We calculated the formation energy, volume per atom and maximum atomic spin moment of 7 crystals that contain chromium with PBE, using VASP. The results are shown in the table below. The mean atomic mass in the table comes from the formula of each crystal, not from the calculations.

| crystal | formation energy (eV/atom) | volume per atom (Å³) | mean atomic mass (u) | max. spin moment of an atom (μB) |
|---|---|---|---|---|
| Cr4Tl13Si4 (Imm2) | 0.275 | 24.85 | 141.8 | 3.06 |
| CaCr2Ge2 (Fddd) | −0.056 | 19.77 | 57.9 | 2.53 |
| Cr3Au9B5 (Amm2) | 0.434 | 14.37 | 116.6 | 3.04 |
| Cr3Cu6Au4 (P6_3/mmc) | 0.112 | 14.34 | 101.9 | 3.34 |
| Ti3Zn2CrC (Fd-3m) | −0.254 | 13.89 | 48.3 | 2.68 |
| CrNi6Mo (Pmm2) | −0.049 | 11.52 | 62.5 | 1.78 |
| HfCr8B12 (Immm) | −0.477 | 8.38 | 34.5 | 0.01 |

The crystal with the largest maximum atomic spin moment is Cr3Cu6Au4 (3.34 μB), and the one with the smallest maximum atomic spin moment is HfCr8B12 (0.01 μB). Comparing any two crystals in the table, the one with the larger maximum atomic spin moment will usually have the higher mean atomic mass too. This is a general pattern rather than a rule without exceptions. Ti3Zn2CrC does not follow this pattern. Its maximum atomic spin moment of 2.68 μB is larger than the 1.78 μB of CrNi6Mo, yet its mean atomic mass, 48.3 u, is lower than that of CrNi6Mo (62.5 u).